In the following table, 8 point defects in crystals that contain boron are compared by their maximum shift of a host atom, outward shift of the neighbours and defect formation energy. These values come from calculations with r2SCAN in the unnamed plane-wave code.

| crystal | crystal structure | defect | max. shift of a host atom (Å) | mean outward shift of neighbours (Å) | defect formation energy (eV) |
|---|---|---|---|---|---|
| TiNbB2 | Amm2 | Ti vacancy, cell of 27 atoms | 0.09 | 0.0 | 5.14 |
| InBP2 | P3m1 | In-on-B antisite, cell of 36 atoms | 0.45 | 0.4 | −1.29 |
| CrB | Cmcm | Cr-on-B antisite, cell of 24 atoms | 0.14 | 0.1 | 4.19 |
| WB | I4_1/amd | W vacancy, cell of 31 atoms | 0.12 | −0.1 | 1.42 |
| AlGaB4N6 | Cm | N vacancy (site 6 of 6), cell of 35 atoms | 0.40 | 0.0 | 5.28 |
| WMoB | P3m1 | W-on-Mo antisite, cell of 27 atoms | 0.00 | 0.0 | 0.05 |
| GaBO3 | R-3c | B vacancy, cell of 39 atoms | 0.04 | 0.0 | 11.06 |
| HfB2 | P6/mmm | Hf vacancy, cell of 53 atoms | 0.04 | 0.0 | 2.02 |

The defect formation energy ranges from −1.29 eV for the In-on-B antisite in InBP2 up to 11.06 eV for the B vacancy in GaBO3. In this table, there is no clear relation between the outward shift of the neighbours and the defect formation energy. The defects are neutral, and their energies are given for atoms exchanged with the pure elements.